### Survey of films with (11-20) faces: band gap, ionisation energy and electron affinity

Calculations with PBE+D3(BJ) in CP2K 2026.2 give the band gap, ionisation energy and electron affinity of the 9 films with (11-20) faces listed below. All calculations start from structures that had been relaxed with LDA.

\begin{tabular}{lrrrrr}
\hline
crystal & crystal structure & film & band gap (eV) & ionisation energy (eV) & electron affinity (eV) \\
\hline
La2AlGaO6(11-20) & R-3 & 5.4 Å & 3.41 & 5.86 & 2.45 \\
LiBSe2(11-20) & P3m1 & 3.5 Å & 2.29 & 5.66 & 3.37 \\
ZnTe(11-20) & wurtzite & 6.4 Å & 1.95 & 5.20 & 3.25 \\
Cd2TeS(11-20) & P3m1 & 8.6 Å & 1.72 & 5.48 & 3.76 \\
Hg2TeSe(11-20) & P3m1 & 4.4 Å & 1.62 & 5.19 & 3.57 \\
ZnSiN2(11-20) & R3m & 7.6 Å & 1.22 & 5.45 & 4.23 \\
GaInSb2(11-20) & R3m & 4.4 Å & 1.07 & 4.84 & 3.77 \\
Hg3TeS2(11-20) & P3m1 & 8.5 Å & 0.74 & 5.13 & 4.38 \\
Al4C3(11-20) & R-3m & 5.0 Å & 0.20 & 4.50 & 4.30 \\
\hline
\end{tabular}

- The electron affinity ranges from 2.45 eV for La2AlGaO6(11-20) to 4.38 eV for Hg3TeS2(11-20).
- The band gap and the electron affinity tend to move in opposite directions: a larger band gap usually comes with a smaller electron affinity.
- Compare LiBSe2(11-20) with ZnTe(11-20): a larger band gap for LiBSe2(11-20) (2.29 eV against 1.95 eV) comes with a larger electron affinity (3.37 eV against 3.25 eV).